Volume per atom and density of crystals of space group Cm that contain sulfur

Calculated volume per atom and density for 9 crystals of space group Cm that contain sulfur follow. Method: PET-OMat-S, program: UPET.

```json
[
  {"crystal": "Hg4TeSeS2", "volume per atom (Å³)": 30.3, "density (g/cm³)": 7.340},
  {"crystal": "Ge5Te3SeS", "volume per atom (Å³)": 26.1, "density (g/cm³)": 5.443},
  {"crystal": "Na2Bi2TeS3", "volume per atom (Å³)": 26.8, "density (g/cm³)": 5.333},
  {"crystal": "Cd4Te2SeS", "volume per atom (Å³)": 32.0, "density (g/cm³)": 5.290},
  {"crystal": "Zn2Cd3HgS6", "volume per atom (Å³)": 24.2, "density (g/cm³)": 4.923},
  {"crystal": "LaTa2AlS8", "volume per atom (Å³)": 24.2, "density (g/cm³)": 4.488},
  {"crystal": "MgCd3Se2S2", "volume per atom (Å³)": 27.2, "density (g/cm³)": 4.458},
  {"crystal": "MgZn5S6", "volume per atom (Å³)": 20.7, "density (g/cm³)": 3.636},
  {"crystal": "MgZnS2", "volume per atom (Å³)": 21.7, "density (g/cm³)": 2.949}
]
```

The table shows a tendency for density to follow volume per atom. Crystals with a larger volume per atom mostly have a higher density. Compare Cd4Te2SeS and Ge5Te3SeS: volume per atom is 32.0 Å³ and 26.1 Å³, density is 5.290 g/cm³ and 5.443 g/cm³. So Cd4Te2SeS has the larger volume per atom but the lower density. Likewise, MgCd3Se2S2 does not follow the tendency when set against Zn2Cd3HgS6. Its volume per atom is larger (27.2 Å³ compared with 24.2 Å³), and still its density is lower (4.458 g/cm³ compared with 4.923 g/cm³). The relation used throughout: density = mean atomic mass / volume per atom, in u/Å³, converted to g/cm³ by a factor of 1.6605. Mean density: 3.681 g/cm³ for the 3 crystals that contain magnesium, 5.470 g/cm³ for the rest. Of all entries, Hg4TeSeS2 shows the highest density (7.340 g/cm³) and MgZnS2 the lowest (2.949 g/cm³).